**Band gap, ionisation energy and electron affinity of films that contain selenium**

Below are the band gap, ionisation energy and electron affinity of 19 films that contain selenium. All values were calculated with PBE, using Quantum ESPRESSO 7.5.

\begin{tabular}{lrrrrr}
\hline
crystal & crystal structure & film & band gap (eV) & ionisation energy (eV) & electron affinity (eV) \\
\hline
InCuSeS(010) & Cc & 12.1 Å & 0.5 & 5.0 & 4.54 \\
Cd3HgSe2S2(010) & Cm & 10.8 Å & 1.1 & 5.7 & 4.53 \\
LiSbSe2(010) & P2\_1/m & 11.5 Å & 0.4 & 4.9 & 4.45 \\
Bi2Se3(001) & Pnma & 22.9 Å & 1.0 & 5.4 & 4.39 \\
Cd5Se2S3(11-20) & R3m & 8.5 Å & 1.5 & 5.9 & 4.38 \\
Cd3Hg2Te4Se(100) & I-4m2 & 9.3 Å & 0.9 & 5.2 & 4.30 \\
GeSn4Te4Se(11-20) & R3m & 6.6 Å & 0.5 & 4.6 & 4.15 \\
CdHgSeS(11-20) & P3m1 & 4.3 Å & 1.7 & 5.8 & 4.05 \\
Zn2CdSe2S(010) & Cm & 8.1 Å & 1.7 & 5.8 & 4.05 \\
Na3PSe4(100) & P-42\_1c & 14.7 Å & 1.4 & 5.4 & 4.02 \\
Cd5Se4S(11-20) & R3m & 4.3 Å & 1.9 & 5.8 & 3.91 \\
Zn2SeS(11-20) & R3m & 7.9 Å & 2.1 & 5.9 & 3.78 \\
Zn5TeSeS3(100) & Imm2 & 6.0 Å & 1.4 & 5.1 & 3.78 \\
MgZnSe2(11-20) & R3m & 8.3 Å & 2.2 & 6.0 & 3.74 \\
Sn4PbSe5(100) & I4/mmm & 8.6 Å & 0.8 & 4.6 & 3.74 \\
K2Au2GeSe4(010) & – & 10 Å, Se at the surface & 1.5 & 5.1 & 3.65 \\
Zn3Cd2TeSe4(100) & Imm2 & 4.2 Å & 1.9 & 5.6 & 3.61 \\
BaSeO4(100) & Pnma & 4.6 Å & 4.0 & 7.0 & 2.99 \\
KAg3Se2(110) & C2/m & 4.2 Å & 2.1 & 4.8 & 2.64 \\
\hline
\end{tabular}

A larger band gap generally goes with a higher ionisation energy. An exception: KAg3Se2(110), with a larger band gap than Cd3HgSe2S2(010) (2.1 eV against 1.1 eV), has an ionisation energy of 4.8 eV, which is lower than the 5.7 eV of Cd3HgSe2S2(010).